Table of formation energy and density of states near the Fermi level for crystals of space group Amm2 that contain nickel

The following table contains the formation energy and density of states near the Fermi level of 14 crystals of space group Amm2 that contain nickel. None of the values are measured. They were obtained from calculations with PBEsol in GPAW 26.7.0. Unlike the other columns, the mean atomic mass is not calculated but is fixed by the chemical formula.

```
crystal      formation energy (eV/atom)  DOS within 0.2 eV of the Fermi level (states/eV per atom)  mean atomic mass (u)
Mn3Co4Ni                          0.020                                                       1.60                  57.4
ZrMnNi2                          -0.131                                                       0.78                  65.9
LiNi3Cu3Ge                       -0.102                                                       0.48                  55.8
TiAl4Ni                          -0.378                                                       0.54                  35.7
Co4NiRu3                          0.111                                                       1.17                  74.7
TiAl3NiPt                        -0.649                                                       0.51                  63.8
Ni3Au3Sn2                        -0.017                                                       0.62                 125.6
Ni3Ir2RuSi3                      -0.564                                                       0.51                  82.9
Ni2CuSn                          -0.164                                                       0.61                  74.9
Mn2Fe5Ni                          0.111                                                       1.59                  56.0
Fe2CoNi2Pd3                      -0.027                                                       0.68                  75.9
NiAgO4                           -0.045                                                       0.50                  38.4
Ni3Pd2RuSi3                      -0.616                                                       0.47                  63.8
LuYInNi2                         -0.552                                                       0.55                  99.2
```

In general, the density of states near the Fermi level is higher where the formation energy is higher, with some exceptions. The comparison of LiNi3Cu3Ge with LuYInNi2 runs against this pattern. Although LiNi3Cu3Ge has a higher formation energy (-0.102 eV/atom versus -0.552 eV/atom), its density of states near the Fermi level of 0.48 states/eV per atom is lower than that of LuYInNi2 (0.55 states/eV per atom). The mean formation energy is 0.035 eV/atom among the 3 crystals that contain cobalt and -0.282 eV/atom among those that do not.